## Calculated formation energy, density of states near the Fermi level and density for crystals that contain silicon

This page collects the calculated formation energy, density of states near the Fermi level and density of 7 crystals that contain silicon, obtained with rev-vdW-DF2 in VASP. Unlike the other columns, the mean atomic mass is taken from the formula.

| crystal | formation energy (eV/atom) | mean atomic mass (u) | DOS within 0.2 eV of the Fermi level (states/eV per atom) | density (g/cm³) |
|---|---|---|---|---|
| BeCu2SiC2 (P-6m2) | 0.585 | 31.4 | 0.2 | 4.92 |
| Ga2CdSiO6 (P-6m2) | -1.637 | 37.6 | 0.1 | 5.28 |
| Si3Sn2C5 (R3m) | 0.660 | 38.2 | 0.1 | 4.76 |
| HfSi4SnC4 (R3m) | -0.058 | 45.8 | 0.3 | 5.77 |
| Ti2SiGe (Pmmm) | -0.501 | 49.1 | 0.6 | 5.34 |
| Si4Ge4PbC (R3m) | 0.395 | 62.2 | 0.2 | 4.92 |
| TaNb2PdSi4 (Pm) | -0.362 | 73.2 | 0.4 | 7.88 |

On the whole, the density of states near the Fermi level is higher where the density is higher. Ga2CdSiO6 and BeCu2SiC2 are an exception. With 5.28 g/cm³ against 4.92 g/cm³, Ga2CdSiO6 has the higher density, yet its density of states near the Fermi level of 0.1 states/eV per atom is lower than the 0.2 states/eV per atom of BeCu2SiC2. Compare Ga2CdSiO6 and Ti2SiGe: nearly equal density (5.28 g/cm³, 5.34 g/cm³), clearly different density of states near the Fermi level (0.1 states/eV per atom, 0.6 states/eV per atom).